**Volume per atom and density of crystals of two elements**

This table gives calculated values of volume per atom and density for 7 crystals of two elements. The calculations were done with PBEsol+D4 in GPAW 26.7.0. The mean atomic mass in the table is not a result of the calculations. It follows directly from the chemical formula.

```json
[
  {"crystal": "SnTe", "structure": "rock salt", "mean atomic mass (u)": 123.2, "volume per atom (Å³)": 30.0, "density (g/cm³)": 6.8},
  {"crystal": "ZrS2", "structure": "CdI2 type", "mean atomic mass (u)": 51.8, "volume per atom (Å³)": 21.2, "density (g/cm³)": 4.1},
  {"crystal": "HfS2", "structure": "CdI2 type", "mean atomic mass (u)": 80.9, "volume per atom (Å³)": 21.1, "density (g/cm³)": 6.4},
  {"crystal": "TaSe2", "structure": "CdI2 type", "mean atomic mass (u)": 113.0, "volume per atom (Å³)": 20.4, "density (g/cm³)": 9.2},
  {"crystal": "TiS2", "structure": "CdI2 type", "mean atomic mass (u)": 37.3, "volume per atom (Å³)": 17.3, "density (g/cm³)": 3.6},
  {"crystal": "Ti3Nb", "structure": "Cu3Au type", "mean atomic mass (u)": 59.1, "volume per atom (Å³)": 16.7, "density (g/cm³)": 5.9},
  {"crystal": "SiC", "structure": "wurtzite", "mean atomic mass (u)": 20.0, "volume per atom (Å³)": 10.3, "density (g/cm³)": 3.2}
]
```

- The volume per atom ranges from 10.3 Å³ for SiC up to 30.0 Å³ for SnTe.
- The volume per atom and the mean atomic mass tend to rise together in this table, although not without exception.
- Compare ZrS2 with TaSe2. Although ZrS2 has the larger volume per atom of the two (21.2 Å³ and 20.4 Å³), its mean atomic mass of 51.8 u is lower than the 113.0 u of TaSe2.
- For TiS2 17.3 Å³, ZrS2 21.2 Å³, HfS2 21.1 Å³, where a single element moves down its group, the volume per atom does not rise or fall consistently.